The table lists 12 crystals that contain lutetium with their effective electron mass, band gap and formation energy. We calculate all values with LDA in VASP.

\begin{tabular}{lrrr}
\hline
crystal & electron mass (mₑ) & band gap (eV) & formation energy (eV/atom) \\
\hline
LuY2ScTa4O16 (C2) & 1.43 & 3.77 & -3.63 \\
La3LuO6 (Cm) & 1.31 & 3.77 & -3.79 \\
Lu2GaBiO6 (P-6m2) & 0.63 & 1.35 & -2.75 \\
LaLuMgO4 (I4mm) & 0.53 & 2.76 & -3.48 \\
Lu2Si3O9 (P6\_3/mcm) & 0.48 & 4.36 & -3.43 \\
LaLu2YO6 (P-3m1) & 0.43 & 3.15 & -3.85 \\
Lu3AlO6 (R-3) & 0.41 & 4.37 & -3.82 \\
LuAl2GaO6 (R3) & 0.38 & 4.38 & -3.21 \\
Lu2GaInO6 (P-6m2) & 0.34 & 2.07 & -2.98 \\
Lu2ScGaS6 (P-6m2) & 0.33 & 0.61 & -1.63 \\
LuSc2BiO6 (P4/mmm) & 0.29 & 1.29 & -2.88 \\
LuTaGe2O6 (Fm-3m) & 0.28 & 1.47 & -2.31 \\
\hline
\end{tabular}

As a rule, a larger band gap comes with a lower formation energy. The rule is a tendency, not a law. An exception is LuAl2GaO6 against LaLu2YO6: LuAl2GaO6 has the larger band gap of the two (4.38 eV against 3.15 eV), yet its formation energy of -3.21 eV/atom is higher than that of LaLu2YO6 (-3.85 eV/atom). LuAl2GaO6 has the largest band gap in the table, at 4.38 eV. Lu2ScGaS6 has the smallest, at 0.61 eV.

Band gaps calculated with LDA are usually smaller than measured ones. Not every crystal here is known to be makeable. These calculations do not settle that, and some crystals exist only on paper.